### Crystals that contain oxygen compared by band gap and effective electron mass

The rows hold 11 crystals that contain oxygen. Their band gap and effective electron mass are calculated values, obtained with LDA in CP2K 2026.2. PBE was used for the relaxation that preceded these calculations. The mean atomic mass is not a calculated result. It follows from the formula.

| crystal | structure | band gap (eV) | electron mass (mₑ) | mean atomic mass (u) |
|---|---|---|---|---|
| Cu3AgO2 | R-3m | 0.625 | 0.9 | 55.08 |
| In2O3 | Ia-3 | 0.736 | 0.1 | 55.53 |
| Ti2Pb4Sb2O13 | Imm2 | 1.181 | 0.3 | 65.53 |
| AlInCdO4 | Imma | 1.276 | 0.2 | 45.46 |
| TiSnPb2O6 | Amm2 | 1.865 | 0.4 | 67.70 |
| LaTlCdMoO6 | F-43m | 1.913 | 1.1 | 64.76 |
| ScAlIn2O6 | Cm | 2.040 | 0.3 | 39.76 |
| TiO2 | Pbca | 2.205 | 1.7 | 26.62 |
| Sc2GaInO6 | R3 | 2.921 | 0.4 | 37.04 |
| LaYGa2O6 | R32 | 3.303 | 0.5 | 46.33 |
| AlH3O3 | P2_12_12_1 | 5.667 | 0.4 | 11.14 |

Sort the rows by mean atomic mass, and the band gap mostly falls. TiSnPb2O6 and Cu3AgO2 go against this. TiSnPb2O6 has the higher mean atomic mass (67.70 u against 55.08 u) but the larger band gap (1.865 eV against 0.625 eV). AlH3O3 has the largest band gap in the table, 5.667 eV. Cu3AgO2 has the smallest band gap, 0.625 eV. The mean atomic mass of AlInCdO4 is 45.46 u, that of LaYGa2O6 is 46.33 u, nearly the same. The band gap is 1.276 eV for AlInCdO4 but 3.303 eV for LaYGa2O6. LDA band gaps usually fall short of measured ones.